### How point defects in crystals that contain sulfur compare in defect formation energy and maximum gap near the Fermi level

The table below lists the defect formation energy and maximum gap near the Fermi level of 8 point defects in crystals that contain sulfur, all calculated with rVV10 in the unnamed plane-wave code.

```
crystal	crystal structure	defect	defect formation energy (eV)	max. gap near the Fermi level (eV)
AlGa7Se5S3	P3m1	S-on-Se antisite (site 5 of 5), cell of 48 atoms	-0.41	0.715
WMo3S8	Imm2	W-on-Mo antisite (site 1 of 2), cell of 24 atoms	0.22	0.839
Zr3TiSe3S5	P3m1	Ti-on-Zr antisite (site 3 of 3), cell of 36 atoms	0.80	0.246
Ge3SnSe2S2	Pm	S interstitial, cell of 33 atoms	0.80	0.896
Ga8Se5S3	P3m1	Cu interstitial, cell of 49 atoms	1.78	0.507
Mo2SBr2	Cmcm	Br-on-S antisite (6-fold site), cell of 30 atoms	2.75	0.973
Hf5Se9S	P3m1	Se vacancy (site 3 of 9), cell of 44 atoms	3.52	0.224
Zr2Hf3SeS9	Cm	Hf vacancy (next to 5 S and 1 Se), cell of 29 atoms	6.54	0.976
```

Of all the crystals listed, the Hf vacancy in Zr2Hf3SeS9 has the largest maximum gap near the Fermi level (0.976 eV) and the Se vacancy in Hf5Se9S the smallest maximum gap near the Fermi level (0.224 eV). Set against each other, the defect formation energies and maximum gaps near the Fermi level of these crystals scatter without a clear pattern.

The energies given are those of neutral defects, where atoms are exchanged with the pure elements.